The volume per atom, Poisson's ratio and Debye temperature of 7 crystals that contain tin are shown below. They were computed with MACE 0.3.16 at the MACE-MPA-0 level.

| crystal | volume per atom (Å³) | Poisson's ratio | elastic Debye temperature (K) |
|---|---|---|---|
| Si3Ge5Sn2C10 (C2) | 12.51 | 0.26 | 623 |
| Ge2SnN4 (P2_1/m) | 14.08 | 0.36 | 425 |
| Ni3CuAg2Sn2 (Pm) | 15.16 | 0.37 | 246 |
| CoAgSn2 (P-3m1) | 20.09 | 0.31 | 243 |
| SiSnSe4 (P2_1/c) | 24.57 | 0.33 | 200 |
| HfSnSe2S2 (P1) | 22.51 | 0.33 | 200 |
| Sn4Te2SeS (P2/m) | 29.47 | 0.30 | 199 |

The table shows a tendency. The higher the Debye temperature, the smaller the volume per atom, in most cases. The volume per atom ranges from 12.51 Å³ for Si3Ge5Sn2C10 to 29.47 Å³ for Sn4Te2SeS. The mean volume per atom is 25.52 Å³ for the 3 crystals that contain selenium. It is 15.46 Å³ for the rest. With a Debye temperature of 200 K, HfSnSe2S2 is close to Sn4Te2SeS at 199 K. Yet the volume per atom of HfSnSe2S2 is 22.51 Å³, against 29.47 Å³ for Sn4Te2SeS.